**Table of defect formation energy and gap between filled and empty levels for point defects in crystals that contain aluminium**

This page collects the calculated defect formation energy and gap between filled and empty levels of 15 point defects in crystals that contain aluminium, obtained with PBEsol in Quantum ESPRESSO.

| crystal | crystal structure | defect | defect formation energy (eV) | gap between filled and empty levels (eV) |
|---|---|---|---|---|
| GaAl3N4 | Pm-3m | N vacancy (next to 4 Al and 2 Ga), cell of 31 atoms | 4.78 | 0.0 |
| Al2CuAgSe4 | I-4 | Al vacancy (site 1 of 2), cell of 31 atoms | 3.43 | 0.0 |
| Al6Sb5As | Pm | Sb vacancy (site 4 of 5), cell of 23 atoms | 3.21 | 0.0 |
| Al2Ga2InAs5 | R3m | As vacancy (next to 4 Ga), cell of 29 atoms | 3.17 | 0.0 |
| Al2Ga4SbP5 | Cm | P vacancy (site 4 of 5), cell of 23 atoms | 2.85 | 0.0 |
| AlGa2PN2 | Cm | N vacancy (site 4 of 4), cell of 23 atoms | 2.61 | 0.0 |
| Al2Ru | Fddd | Al vacancy, cell of 23 atoms | 2.39 | 0.0 |
| AlGaIn2P4 | P3m1 | Al interstitial, cell of 33 atoms | 2.13 | 0.0 |
| AlGa3P2N2 | P3m1 | Ga vacancy (site 1 of 3), cell of 31 atoms | 1.61 | 0.0 |
| Al3Ga2InN6 | P3m1 | In-on-Ga antisite (site 2 of 2), cell of 36 atoms | 1.48 | 1.0 |
| Al2In2SbAs3 | R3m | In-on-Sb antisite, cell of 32 atoms | 0.75 | 0.0 |
| ScAl3N4 | Pm-3m | Al-on-Sc antisite, cell of 32 atoms | 0.02 | 2.4 |
| LaYAl2O6 | R32 | La-on-Y antisite, cell of 40 atoms | -0.03 | 4.4 |
| Al2Ga9InN12 | Cm | Al-on-Ga antisite (site 4 of 6), cell of 24 atoms | -1.69 | 2.1 |
| YAl2InN4 | P3m1 | Y-on-In antisite, +3% biaxial strain in the (0001) plane, cell of 32 atoms | -2.90 | 1.6 |

At 4.78 eV, the defect formation energy of the N vacancy in GaAl3N4 is the highest in the table. At -2.90 eV, that of the Y-on-In antisite in YAl2InN4 is the lowest. Defect formation energy and gap between filled and empty levels mostly run opposite: a higher defect formation energy usually comes with a smaller gap between filled and empty levels. The Al-on-Sc antisite in ScAl3N4 and the Y-on-In antisite in YAl2InN4 are an exception. With 0.02 eV against -2.90 eV, the Al-on-Sc antisite in ScAl3N4 has the higher defect formation energy, yet its gap between filled and empty levels of 2.4 eV is larger than the 1.6 eV of the Y-on-In antisite in YAl2InN4. The 6 crystals that contain indium have a mean defect formation energy of 0.49 eV, the others one of 2.32 eV.

All defects are neutral. Their energies refer to atoms exchanged with the pure elements.